The table holds calculated minimum direct gaps of 6 crystals of space group Pnma. Method: rev-vdW-DF2. Program: Quantum ESPRESSO 7.5. Unlike the other values, the mean atomic mass is fixed by the formula.

| crystal | mean atomic mass (u) | minimum direct gap (eV) |
|---|---|---|
| HgSe | 139.8 | 1.09 |
| HgS | 116.3 | 1.73 |
| MoO3 | 36.0 | 2.64 |
| HgO | 108.3 | 1.44 |
| SnSO4 | 35.8 | 4.05 |
| BiSBr | 107.0 | 1.88 |

- The minimum direct gap is largest for SnSO4 (4.05 eV) and smallest for HgSe (1.09 eV).
- Sorted by minimum direct gap, the crystals show a mostly falling mean atomic mass. A crystal with a larger minimum direct gap usually has a lower mean atomic mass.
- Compare HgS and HgO. For HgS, the minimum direct gap is 1.73 eV, for HgO it is 1.44 eV. So the minimum direct gap of HgS is larger. But the mean atomic mass of HgS, 116.3 u, is higher than that of HgO, 108.3 u.